**A table of crystals of space group Pm that contain selenium and their Young's modulus, transverse speed of sound and formation energy**

For a first look at crystals of space group Pm that contain selenium, the table shows the Young's modulus, transverse speed of sound and formation energy of 7 of them, as calculated with PBEsol in VASP 6.6.1.

| crystal | Young's modulus (GPa) | transverse speed of sound (km/s) | formation energy (eV/atom) |
|---|---|---|---|
| Ag6AsPSe8 | 30 | 1.3 | -0.0491 |
| Na2Sb2Te3Se | 47 | 1.9 | -0.4791 |
| Na2Sb2TeSe3 | 53 | 2.0 | -0.5738 |
| Zn4TeSeS2 | 76 | 2.4 | -0.6208 |
| Al4SeS3 | 39 | 2.5 | -0.7514 |
| CaY2Te3Se | 60 | 2.2 | -1.5809 |
| CaY2TeSe3 | 67 | 2.4 | -1.8067 |

The highest formation energy belongs to Ag6AsPSe8 (-0.0491 eV/atom), and the lowest to CaY2TeSe3 (-1.8067 eV/atom). As a general tendency, the transverse speed of sound is lower where the formation energy is higher. Zn4TeSeS2 and CaY2Te3Se go against this. With -0.6208 eV/atom, Zn4TeSeS2 has the higher formation energy (for CaY2Te3Se it is -1.5809 eV/atom), but the transverse speed of sound of Zn4TeSeS2, 2.4 km/s, is higher than that of CaY2Te3Se, 2.2 km/s.